The table below lists the band gaps of 18 crystals that contain rubidium, as calculated with TPSS in Quantum ESPRESSO. The crystal structures had been relaxed beforehand with PBEsol. The column of mean atomic mass is obtained from the formula of each crystal rather than from the calculations.

```
crystal,structure,band gap (eV),mean atomic mass (u)
Rb3W,Fm-3m,0.000,110.06
RbW3,Fm-3m,0.000,159.25
RbW,CsCl type,0.000,134.65
RbAu3PI,P3m1,0.149,139.04
RbAu3PBr,P3m1,0.175,131.21
Rb4PCl,P-6m2,0.331,68.05
RbTiCuN2,P-4m2,0.970,44.98
RbIBr2,P4/mmm,1.320,93.04
RbBr2F,P4/mmm,1.800,66.07
RbBr2Cl,P4/mmm,1.915,70.18
Rb4Au6S5,P31m,2.337,112.27
Rb3KH4,Pm-3m,3.052,37.44
RbKH2,P4/mmm,3.287,31.65
RbH,rock salt,3.384,43.24
RbK3H4,Pm-3m,3.564,25.85
Rb6BrCl5,Cmmm,4.895,64.16
Rb3BrCl2,P-3m1,5.058,67.87
RbF,rock salt,6.359,52.23
```

A similar mean atomic mass does not guarantee a similar band gap: Rb4PCl and Rb3BrCl2, at 68.05 u and 67.87 u, have a band gap of 0.331 eV and 5.058 eV respectively. As a rule, though with some exceptions, the crystals with a higher mean atomic mass are those with a smaller band gap. Rb3BrCl2 departs from this trend. Its mean atomic mass is higher than that of Rb3KH4 (67.87 u against 37.44 u), yet its band gap is larger (5.058 eV against 3.052 eV).